For 6 crystals that contain gallium, we collect here the effective hole mass and minimum direct gap as calculated with PBEsol+D3(BJ) using VASP. The structures used here come from a prior relaxation with r2SCAN. The mean atomic mass is not a calculated result but follows directly from the chemical formula.

```
crystal          hole mass (mₑ)  mean atomic mass (u)  minimum direct gap (eV)
GaAlP2 (Cm)                0.34                    40                    1.586
Ga5AsP4 (Imm2)             0.20                    55                    1.409
GaAlAs2 (Cm)               0.18                    62                    0.841
Al4GaP4N (Imm2)            0.44                    32                    0.614
Ga7As6P (R3)               0.09                    69                    0.592
GaIn3S6 (R3)               0.65                    61                    0.500
```

In this set the mean atomic mass and the effective hole mass pull in opposite directions: where the mean atomic mass is higher, the effective hole mass is mostly smaller. GaIn3S6 does not fit this tendency: its mean atomic mass is higher than that of GaAlP2 (61 u against 40 u), yet its effective hole mass is larger (0.65 mₑ against 0.34 mₑ). The effective hole mass spans from 0.09 mₑ for Ga7As6P up to 0.65 mₑ for GaIn3S6. Of the crystals in the table, 3 contain arsenic. Their mean effective hole mass is 0.16 mₑ, against 0.48 mₑ for the others. With a mean atomic mass of 62 u for GaAlAs2 and 61 u for GaIn3S6, the two are almost alike in this respect, but their effective hole mass is quite different: 0.18 mₑ against 0.65 mₑ.